Using CP2K 2026.2 and PBE, we calculated the density, volume per atom and minimum direct gap for 12 crystals that contain oxygen, and the table shows the results. The mean atomic mass is not a calculated result. It follows directly from each crystal's formula.

```
crystal,structure,mean atomic mass (u),density (g/cm³),volume per atom (Å³),minimum direct gap (eV)
Ti3SiO8,R-3,24.97,4.492,9.231,1.95
MgZnO2,P4/mmm,30.42,5.030,10.043,2.52
ZrHfTi2O8,I-4,41.12,6.297,10.843,3.23
Zr3SnO8,I-42m,43.36,6.114,11.777,3.75
La2ScAlO6,P4/mmm,44.58,5.990,12.357,2.83
GaInO3,R3,46.51,6.166,12.524,1.46
KTaO3,Amm2,53.61,6.907,12.889,3.10
BaSrZrTiO6,F-43m,46.00,5.524,13.829,2.27
SrCa2Zr2Nb2O12,R-3m,38.32,4.479,14.206,2.13
GeO2,P4_32_12,34.88,3.736,15.501,3.12
Ba2ZrPbO6,Fm-3m,66.91,6.952,15.981,1.84
RbAu3O2,P-3m1,118.06,7.239,27.082,1.80
```

No crystal in the table exceeds the density of RbAu3O2, at 7.239 g/cm³, and none falls below that of GeO2, at 3.736 g/cm³. There is a clear tendency here for a higher mean atomic mass to come with a higher density. BaSrZrTiO6 and ZrHfTi2O8 go against this trend. BaSrZrTiO6 has the higher mean atomic mass (46.00 u against 41.12 u), yet its density is lower, at 5.524 g/cm³ against 6.297 g/cm³. Why is BaSrZrTiO6 less dense than ZrHfTi2O8 when its atoms are heavier? The larger volume per atom, 13.829 Å³ against 10.843 Å³, explains it. Density is simply mean atomic mass divided by volume per atom, and here the volume wins. The same thing happens with SrCa2Zr2Nb2O12 and MgZnO2. With 38.32 u, SrCa2Zr2Nb2O12 has the higher mean atomic mass of the two (MgZnO2 has 30.42 u), and still its density is lower, at 4.479 g/cm³ against 5.030 g/cm³ for MgZnO2. SrCa2Zr2Nb2O12 is the less dense of the two even though its atoms are heavier. The reason is that they take up more room: 14.206 Å³ per atom against 10.043 Å³ for MgZnO2. Density is mean atomic mass divided by volume per atom, so the extra volume more than cancels the extra mass.

Calculations like these cannot tell us whether all of these crystals can actually be made, and some of them exist only on paper.